## Density of states near the Fermi level and substitution energy for a set of zinc-doped crystals that contain copper

We calculate the density of states near the Fermi level and substitution energy of 10 zinc-doped crystals that contain copper with PBEsol, using Quantum ESPRESSO 7.5, and collect the values in the table below.

```
crystal   crystal structure                      defect  DOS within 0.4 eV of the Fermi level (states/eV per atom)  substitution energy (eV)
Al2CuRh              P4/mmm  Zn-doped, cell of 32 atoms                                                       0.32                      0.62
Al2Cu          antifluorite  Zn-doped, cell of 24 atoms                                                       0.27                      0.66
CoCuO4                 Cmmm  Zn-doped, cell of 24 atoms                                                       0.71                     −0.90
Al4CuIr                I422  Zn-doped, cell of 24 atoms                                                       0.41                      0.55
TiAl3Cu                P3m1  Zn-doped, cell of 30 atoms                                                       0.56                      0.41
NaCu2           cubic Laves  Zn-doped, cell of 24 atoms                                                       0.29                     −0.37
Cr2CuSe4             spinel  Zn-doped, cell of 28 atoms                                                       0.31                     −0.55
Al2NiCu                P2/m  Zn-doped, cell of 32 atoms                                                       0.36                      0.32
Al3Cu2Ir               Cmmm  Zn-doped, cell of 24 atoms                                                       0.24                      0.30
AlCu                   R-3m  Zn-doped, cell of 32 atoms                                                       0.31                      0.16
```

The substitution energy is highest for Zn-doped Al2Cu, at 0.66 eV, and lowest for Zn-doped CoCuO4, at −0.90 eV. The table shows no clear relation between the density of states near the Fermi level and the substitution energy. The mean substitution energy is 0.43 eV among the 7 crystals that contain aluminium and −0.61 eV among the others. Only neutral defects appear, and the reference for exchanged atoms is the pure elements.